We calculate the lattice parameter c and volume per atom of 8 crystals of the NiAs type that contain arsenic with PET-MAD-S 1.6, using UPET, and collect the results in the table below.

```
crystal	c (Å)	volume per atom (Å³)
AlAs	5.998	18.215
GaAs	6.384	19.186
BiAs	7.373	27.309
PtAs	5.440	17.749
TiAs	5.968	17.695
BAs	5.422	12.129
NiAs	4.972	14.030
InAs	6.806	23.309
```

BiAs has the largest lattice parameter c in the table (7.373 Å), and NiAs has the smallest lattice parameter c (4.972 Å). Crystals with a larger volume per atom mostly have a larger lattice parameter c as well. A comparison of PtAs and TiAs runs against this tendency. PtAs has the larger volume per atom of the two (17.749 Å³ against 17.695 Å³), while its lattice parameter c (5.440 Å) is smaller than that of TiAs (5.968 Å). The lattice parameter c rises steadily through the series BAs 5.422 Å, AlAs 5.998 Å, GaAs 6.384 Å, InAs 6.806 Å, in which one element descends its group.